Computed band gaps of crystals of space group Pm that contain oxygen

Here we turn to 19 crystals of space group Pm that contain oxygen. Their band gaps, as listed in the table, come from calculations with PBEsol performed in CP2K. Relaxation of the crystal structures had been carried out with r2SCAN before the present calculations. The column for mean atomic mass stands apart from the others, being derived from the formula rather than calculated. Calculations with PBEsol tend to give band gaps smaller than the measured ones.

```
crystal      mean atomic mass (u)  band gap (eV)
TiTaNb2O8                   45.22            0.0
HfTi2TaO8                   48.60            0.0
Zr4S5O3                     47.77            0.7
WGeO5                       48.07            0.8
WMoSn2O10                   48.37            1.2
ZrSi2GeO8                   29.00            1.5
ZrSiGe2O8                   32.71            1.5
HfWO5                       63.19            1.6
TaNbV2O10                   38.27            1.7
WSnO5                       54.65            1.7
HfW2SnO10                   58.92            1.7
TaNbO5                      50.55            1.7
ZrTi2Pb3O9                  63.50            1.9
Si2GeSnO8                   31.29            2.3
ZrHfSn2O8                   52.93            2.9
BaCaZrHfO6                  54.31            3.5
ZrHfGe2O8                   45.25            3.7
ZrHfSi2O8                   37.82            4.2
Na2AsPH8O10                 14.54            4.3
```

No clear relation between band gap and mean atomic mass emerges from this table. A mean band gap of 0.6 eV holds for the 3 crystals that contain titanium, and one of 2.2 eV for all other entries.